### Calculated density and mean nearest-neighbour distance for crystals that contain indium

For 12 crystals that contain indium, the density and mean nearest-neighbour distance were calculated with PET-MAD-S 1.6+D3(BJ) in UPET and are given in the table. It cannot be concluded from these calculations that all of the crystals can be made. Several exist only on paper.

| crystal | density (g/cm³) | mean nearest-neighbour distance (Å) |
|---|---|---|
| InTeCl (P6_3mc) | 5.070 | 2.832 |
| InBiSe3 (R3m) | 6.966 | 2.786 |
| AlGaIn2Sb4 (P-42m) | 5.362 | 2.703 |
| In2Ag2Te3Se (C2) | 5.920 | 2.683 |
| In2AsP (P3m1) | 5.229 | 2.573 |
| Ga5InAs6 (P3m1) | 5.403 | 2.458 |
| GaInS2 (P-6m2) | 4.335 | 2.431 |
| Y2InN3 (P-3m1) | 6.728 | 2.387 |
| YSc2InN4 (Cccm) | 5.848 | 2.263 |
| GaIn3O6 (R3) | 7.191 | 2.040 |
| ScAlInN3 (Cc) | 4.830 | 1.967 |
| InAlN2 (Pna2_1) | 5.598 | 1.949 |

A mean nearest-neighbour distance of 2.832 Å is calculated for InTeCl, the largest value in the table. The smallest, 1.949 Å, belongs to InAlN2. For these crystals, the density shows no clear dependence on the mean nearest-neighbour distance.